## Table of minimum optical phonon frequency, longitudinal speed of sound and bulk modulus for crystals that contain zirconium

Below are the minimum optical phonon frequency, longitudinal speed of sound and bulk modulus of 7 crystals that contain zirconium. The calculations used PBE as implemented in SIESTA.

| crystal | structure | min. optical phonon at Γ (cm⁻¹) | longitudinal speed of sound (km/s) | bulk modulus (GPa) |
|---|---|---|---|---|
| ZrNiSn | half-Heusler | 191.7 | 5.410 | 126.0 |
| Li2ZrN2 | P-3m1 | 190.9 | 8.164 | 130.8 |
| ZrCrMo2 | P2/m | 154.4 | 5.671 | 193.6 |
| ZrHf | R-3m | 64.3 | 3.967 | 102.7 |
| ZrTaCl6 | Fm-3m | -34.4 | 5.221 | 58.1 |
| ZrNbCl6 | Fm-3m | -39.2 | 5.727 | 56.4 |
| ZrVCl6 | Fm-3m | -62.4 | 5.470 | 44.6 |

There is a tendency for the minimum optical phonon frequency to be higher when the bulk modulus is higher. ZrCrMo2 and ZrNiSn run counter to this tendency. The bulk modulus of ZrCrMo2 (193.6 GPa) exceeds that of ZrNiSn (126.0 GPa), whereas the minimum optical phonon frequency of ZrCrMo2 (154.4 cm⁻¹) is lower than that of ZrNiSn (191.7 cm⁻¹).

The bulk modulus ranges from 44.6 GPa for ZrVCl6 to 193.6 GPa for ZrCrMo2. The 3 crystals that contain chlorine have a mean bulk modulus of 53.0 GPa, the others a mean of 138.3 GPa. Down the group, the bulk modulus rises without a break: ZrVCl6 44.6 GPa, ZrNbCl6 56.4 GPa, ZrTaCl6 58.1 GPa. Read a negative phonon frequency in this table as an imaginary one. An imaginary frequency means that this form of the structure is not stable.